Crystals that contain hafnium: minimum direct gap and effective hole mass

Below are 13 crystals that contain hafnium with their minimum direct gap and effective hole mass. All values were calculated with r2SCAN+D3(BJ)-ATM using the unnamed plane-wave code.

| crystal | structure | minimum direct gap (eV) | hole mass (mₑ) |
|---|---|---|---|
| HfAlCN | P3m1 | 0.4 | 0.3 |
| ZrHf3Se3S5 | Cm | 1.0 | 0.3 |
| HfPtSe2S2 | P2/m | 1.0 | 0.6 |
| ZrHf2TiO8 | R3m | 2.4 | 0.7 |
| HfSi2GeO8 | Pm | 2.5 | 1.7 |
| HfTi3O8 | Immm | 2.5 | 2.3 |
| ZrHf2Si4SnO16 | Immm | 2.8 | 1.6 |
| HfSnO4 | Pmma | 3.7 | 4.0 |
| BaHfAl2O6 | R32 | 3.8 | 1.1 |
| ScHfTaO6 | P4_2nm | 4.0 | 2.1 |
| HfZn2SiO6 | R3 | 4.2 | 3.0 |
| ZrHfGe2O8 | Cm | 4.8 | 2.9 |
| MgHfSi2O7 | C2 | 5.5 | 2.5 |

Effective hole mass and minimum direct gap tend to rise together in this table. An exception: HfTi3O8, with effective hole mass 2.3 mₑ, has a minimum direct gap of 2.5 eV, while BaHfAl2O6, with effective hole mass 1.1 mₑ, has 3.8 eV. So HfTi3O8 has the larger effective hole mass, but its minimum direct gap is smaller. The largest minimum direct gap in the table belongs to MgHfSi2O7 (5.5 eV), the smallest to HfAlCN (0.4 eV). The mean minimum direct gap is 3.6 eV among the 10 crystals that contain oxygen and 0.8 eV among the rest.